Computed elastic constant C33, mean nearest-neighbour distance and minimum optical phonon frequency for a set of crystals of space group P-6m2

The table lists the elastic constant C33, mean nearest-neighbour distance and minimum optical phonon frequency of 10 crystals of space group P-6m2, all calculated with PET-MAD-S 1.6 in UPET.

```
crystal    C33 (GPa)  mean nearest-neighbour distance (Å)  min. optical phonon at Γ (cm⁻¹)
La2HfS2N2      280.6                                2.485                            28.50
Ta2Nb3C5       601.8                                2.268                            32.31
Cs3BrCl2        27.3                                3.524                            35.91
KPb2PCl2        61.3                                3.011                            36.32
Ga2CuSnN4      246.6                                1.979                            42.05
KSn2AsBr2       61.3                                3.084                            45.18
NbCu6Mo        308.4                                2.576                            58.29
TaNb3N4        591.2                                2.206                           104.42
TaMoN2         479.1                                2.190                           112.73
TaNbP2         362.4                                2.536                           173.31
```

In general, the mean nearest-neighbour distance is smaller where the elastic constant C33 is higher, though not in every case. The tendency does not hold for Ta2Nb3C5 and Ga2CuSnN4. The elastic constant C33 of Ta2Nb3C5 is higher (601.8 GPa against 246.6 GPa), but its mean nearest-neighbour distance is larger (2.268 Å against 1.979 Å).

The elastic constant C33 ranges from 27.3 GPa for Cs3BrCl2 to 601.8 GPa for Ta2Nb3C5. The 4 crystals that contain tantalum have a mean elastic constant C33 of 508.6 GPa, the others one of 164.2 GPa. Some of the crystals listed exist only on paper. The calculations do not tell which of them can be made.